**Computed band gaps for crystals that contain silicon**

For 15 crystals that contain silicon, the table gives the band gaps obtained from PBEsol+D3(BJ) calculations in VASP 6.6.1. All calculations start from structures previously relaxed with PBEsol. Unlike the other columns, the mean atomic mass comes from the formula rather than from the calculations.

```
crystal           band gap (eV)  mean atomic mass (u)
SiGe2Pb (R3m)               0.0                    95
Cs2SiSe3 (C2/m)             2.1                    88
SiGe3Sn2 (Cm)               0.0                    81
Ca3SiO (Imma)               0.0                    33
Si5PbN8 (R-3m)              1.0                    33
ZnSiN2 (P3m1)               0.7                    30
ZnSiN2 (R3m)                0.7                    30
Si3Ge3N8 (C2)               2.9                    30
Si3Ge3N8 (Pm)               3.3                    30
Si4SnC5 (Cm)                0.9                    29
SiGeO4 (P321)               3.6                    27
Si2GeN4 (P2_1/m)            3.6                    26
Si5GeN8 (R-3m)              2.4                    23
Si3N4 (P6_3/m)              4.1                    20
SiO2 (C222_1)               5.5                    20
```

Where the mean atomic mass is higher, the band gap is usually smaller. With a mean atomic mass of 88 u, Cs2SiSe3 exceeds ZnSiN2 (P3m1) (30 u) in this respect, yet the band gap of Cs2SiSe3, 2.1 eV, is larger than that of ZnSiN2 (P3m1), 0.7 eV.